For each of 6 crystals of space group Pm, the table gives density of states near the Fermi level, band gap, minimum optical phonon frequency and formation energy. The values come from calculations with PBE, carried out in the unnamed code.

```json
[
  {"crystal": "Al4Ni3Pt", "DOS within 0.2 eV of the Fermi level (states/eV per atom)": 0.36, "band gap (eV)": 0.00, "min. optical phonon at Γ (cm⁻¹)": 102.1, "formation energy (eV/atom)": -0.6723},
  {"crystal": "Ni3PtSi3Ge", "DOS within 0.2 eV of the Fermi level (states/eV per atom)": 0.33, "band gap (eV)": 0.00, "min. optical phonon at Γ (cm⁻¹)": 107.9, "formation energy (eV/atom)": -0.4901},
  {"crystal": "TaNb3P4", "DOS within 0.2 eV of the Fermi level (states/eV per atom)": 0.69, "band gap (eV)": 0.00, "min. optical phonon at Γ (cm⁻¹)": 71.2, "formation energy (eV/atom)": -0.4000},
  {"crystal": "NiCu3Au2Sn2", "DOS within 0.2 eV of the Fermi level (states/eV per atom)": 0.40, "band gap (eV)": 0.00, "min. optical phonon at Γ (cm⁻¹)": 37.3, "formation energy (eV/atom)": -0.0338},
  {"crystal": "InCuAgSn", "DOS within 0.2 eV of the Fermi level (states/eV per atom)": 0.37, "band gap (eV)": 0.00, "min. optical phonon at Γ (cm⁻¹)": 39.9, "formation energy (eV/atom)": 0.0612},
  {"crystal": "TaNb3N4", "DOS within 0.2 eV of the Fermi level (states/eV per atom)": 0.30, "band gap (eV)": 0.00, "min. optical phonon at Γ (cm⁻¹)": 103.1, "formation energy (eV/atom)": -0.7644}
]
```

Where the formation energy is higher, the minimum optical phonon frequency is mostly lower. Against the trend, Ni3PtSi3Ge, although its formation energy (−0.4901 eV/atom) is higher than that of Al4Ni3Pt (−0.6723 eV/atom), has a minimum optical phonon frequency of 107.9 cm⁻¹, which is higher than the 102.1 cm⁻¹ of Al4Ni3Pt. Across the table, the minimum optical phonon frequency ranges from 37.3 cm⁻¹ for NiCu3Au2Sn2 to 107.9 cm⁻¹ for Ni3PtSi3Ge.